Crystals of space group Cmcm compared by density and mean nearest-neighbour distance

Calculated values only: density and mean nearest-neighbour distance of 12 crystals of space group Cmcm, obtained with SIESTA at the WC level. Mean atomic mass follows from the chemical formula alone and is given for comparison.

```
crystal,density (g/cm³),mean atomic mass (u),mean nearest-neighbour distance (Å)
Li,0.6,7,3.05
K2CuP,2.8,43,2.77
Mg3SeS2,3.2,36,2.62
K2AgP,3.3,54,2.89
MgSiO3,4.0,20,1.86
K2AuP,4.6,77,2.84
CsCu2F3,5.4,53,2.15
VSe,6.2,65,2.58
TlPbI3,6.6,158,3.25
Ga2O3,6.6,37,1.98
SrPb,6.9,147,3.27
VPb3N3,9.2,102,2.13
```

The density ranges from 0.6 g/cm³ for Li to 9.2 g/cm³ for VPb3N3. A higher mean atomic mass tends to come with a higher density in this set.

Compare K2AuP with Ga2O3. The mean atomic mass of K2AuP is 77 u, that of Ga2O3 37 u, and yet the density of K2AuP (4.6 g/cm³) is lower than that of Ga2O3 (6.6 g/cm³). Volume per atom of K2AuP is 27.412 Å³, against 9.378 Å³ for Ga2O3. That is why K2AuP is the less dense of the two even with heavier atoms. Density is mean atomic mass over volume per atom. Averaged over the 3 crystals that contain lead, the density is 7.6 g/cm³, against 4.1 g/cm³ for the rest. Down one group of the periodic table the density goes up step by step: K2CuP 2.8 g/cm³, K2AgP 3.3 g/cm³, K2AuP 4.6 g/cm³.